Calculations with PBE in ABINIT gave the density of states near the Fermi level, surface energy and work function for 13 films that contain silicon, which are tabulated below.

| crystal | crystal structure | film | DOS within 0.2 eV of the Fermi level (states/eV per atom) | surface energy (J/m²) | work function (eV) |
|---|---|---|---|---|---|
| BaSi(100) | Cmcm | 5.0 Å | 1.17 | 0.66 | 2.3 |
| WSi2(001) | I4/mmm | 11.8 Å | 0.53 | 2.49 | 4.5 |
| ZrTiSi4(010) | Amm2 | 5.4 Å | 0.83 | 1.99 | 4.4 |
| TaW2Si6(001) | Fmmm | 20.7 Å | 0.38 | 2.24 | 4.4 |
| PtSi(001) | Pnma | 15.0 Å | 0.36 | 1.45 | 4.8 |
| HfTiSi2Ge2(100) | C2 | 4.4 Å | 0.66 | 1.25 | 4.2 |
| CoIrSi4(101) | P4/mmm | 12.8 Å | 0.35 | 1.09 | 5.0 |
| HfSi(100) | Pnma | 3.5 Å | 0.87 | 2.36 | 3.2 |
| ZrSi(100) | Pnma | 10.5 Å | 0.56 | 2.32 | 2.7 |
| TiIrSi2(100) | Pmn2_1 | 5.9 Å | 0.64 | 1.37 | 4.6 |
| ZrTiSi2(100) | Pmn2_1 | 3.7 Å | 0.74 | 1.88 | 4.0 |
| TiPtSi2(100) | Pmn2_1 | 4.0 Å | 0.63 | 1.12 | 4.6 |
| HfTiSi4(010) | Amm2 | 7.2 Å | 0.70 | 1.90 | 4.5 |

The largest work function in the table was found for CoIrSi4(101), at 5.0 eV, and the smallest for BaSi(100), at 2.3 eV. Crystals with a larger work function mostly showed a lower density of states near the Fermi level. One deviation concerned ZrTiSi4(010) and ZrSi(100). Although ZrTiSi4(010) had the larger work function, with 4.4 eV against 2.7 eV, its density of states near the Fermi level (0.83 states/eV per atom) was higher than that of ZrSi(100) (0.56 states/eV per atom).